For each of 17 crystals of two elements, the workflow calculated the mean nearest-neighbour distance, formation energy and product of resistivity and mean free path with r2SCAN, using the unnamed plane-wave code. The results are collected in the following table.

| crystal | mean nearest-neighbour distance (Å) | formation energy (eV/atom) | resistivity × mean free path (×10⁻¹⁶ Ω m²) |
|---|---|---|---|
| PdRh2 (Immm) | 2.69 | 0.0846 | 4.426 |
| Nb2Ru (I4/mmm) | 2.76 | -0.2272 | 9.220 |
| NbRh (NiAs type) | 2.63 | -0.1209 | 8.816 |
| ZrSi (Cmcm) | 2.59 | -0.9871 | 23.627 |
| TiGa2 (I4/mmm) | 2.76 | -0.2196 | 9.934 |
| CoRu2 (P-62m) | 2.56 | 0.2013 | 8.442 |
| W2Si3 (I4/mmm) | 2.60 | -0.0633 | 9.578 |
| NaSr (CsCl type) | 3.93 | 0.0244 | 16.138 |
| TaAu3 (P4/mmm) | 2.88 | -0.0773 | 9.049 |
| ZrOs (CsCl type) | 2.83 | -0.6385 | 19.988 |
| Nb3Ag (Cmmm) | 2.78 | 0.0650 | 9.786 |
| ZrC (rock salt) | 2.36 | -1.0660 | 32.355 |
| La4O (Pm-3m) | 2.82 | -1.2050 | 11.702 |
| LiAg (CsCl type) | 2.72 | -0.1589 | 9.762 |
| CuPt (NiAs type) | 2.44 | 0.2840 | 7.684 |
| TaNb (P4/nmm) | 2.86 | -0.0022 | 4.551 |
| LaZn (CsCl type) | 3.25 | -0.3260 | 12.098 |

For most pairs of crystals in the table, the one whose formation energy is higher has the smaller product of resistivity and mean free path. The comparison between NaSr and Nb2Ru departs from this pattern, since NaSr has the higher formation energy, 0.0244 eV/atom against -0.2272 eV/atom, while its product of resistivity and mean free path is larger, 16.138 ×10⁻¹⁶ Ω m² against 9.220 ×10⁻¹⁶ Ω m². Looking at the product of resistivity and mean free path column, ZrC stands at the top with 32.355 ×10⁻¹⁶ Ω m², whereas PdRh2, at 4.426 ×10⁻¹⁶ Ω m², has the smallest product of resistivity and mean free path of the table. A mean product of resistivity and mean free path of 25.323 ×10⁻¹⁶ Ω m² is found for the 3 crystals that contain zirconium, and one of 9.370 ×10⁻¹⁶ Ω m² for the remaining crystals.